## A table of net spin moment per atom and lattice parameter a for crystals of space group P2_13

All of the numbers in the following table come from calculations with PBE, run in Quantum ESPRESSO. They give the net spin moment per atom and lattice parameter a of 6 crystals of space group P2_13.

| crystal | net moment per atom (μB) | a (Å) |
|---|---|---|
| MnPb | 1.8 | 5.5849 |
| FePb | 1.3 | 5.3994 |
| MnGe | 1.0 | 4.7592 |
| FeGe | 0.5 | 4.6643 |
| MnSi | 0.5 | 4.5173 |
| CrSi | 0.2 | 4.5954 |

As a rule of thumb for this table, a larger lattice parameter a mostly comes with a larger net spin moment per atom, even if not every pair of crystals follows it. The comparison of CrSi with MnSi goes against the trend. Although CrSi has the larger lattice parameter a of the two, 4.5954 Å rather than 4.5173 Å, its net spin moment per atom is smaller: 0.2 μB against 0.5 μB. If we sort the table by net spin moment per atom, MnPb comes out on top with 1.8 μB, and CrSi sits at the bottom with 0.2 μB.